Formation energy, density and volume per atom of crystals that contain gold

Here we compare 11 crystals that contain gold. For each, the table gives the formation energy, density and volume per atom. These were calculated with PBEsol, using GPAW.

| crystal | formation energy (eV/atom) | density (g/cm³) | volume per atom (Å³) |
|---|---|---|---|
| Cs2CuAuO4 (Amm2) | -0.874 | 5.3 | 23.046 |
| Li2AlAuAs2 (R3m) | -0.438 | 5.9 | 18.196 |
| GaInAu2S4 (I-42m) | -0.325 | 6.5 | 22.415 |
| Na2AuSn (F-43m) | -0.280 | 7.2 | 20.958 |
| InAu2 (C2/m) | -0.143 | 15.0 | 18.829 |
| Ni4CuAuSn2 (Amm2) | -0.137 | 11.2 | 13.637 |
| AuSn4 (Ccce) | -0.127 | 9.0 | 24.796 |
| In4CuAu (I422) | -0.108 | 9.8 | 20.386 |
| AuHgPbP2 (Cm) | -0.032 | 10.1 | 21.958 |
| Au4Pb2SbP3 (Cm) | -0.026 | 10.3 | 22.873 |
| Au3Bi2Sb (P3m1) | 0.227 | 11.6 | 26.983 |

The density and the formation energy tend to go together. A higher density mostly comes with a higher formation energy. An exception appears with InAu2 and AuHgPbP2. Of the two, InAu2 has the higher density: 15.0 g/cm³ versus 10.1 g/cm³. Its formation energy, however, is lower: -0.143 eV/atom versus -0.032 eV/atom. Of all crystals in the table, Au3Bi2Sb has the highest formation energy, at 0.227 eV/atom. The lowest formation energy belongs to Cs2CuAuO4, at -0.874 eV/atom.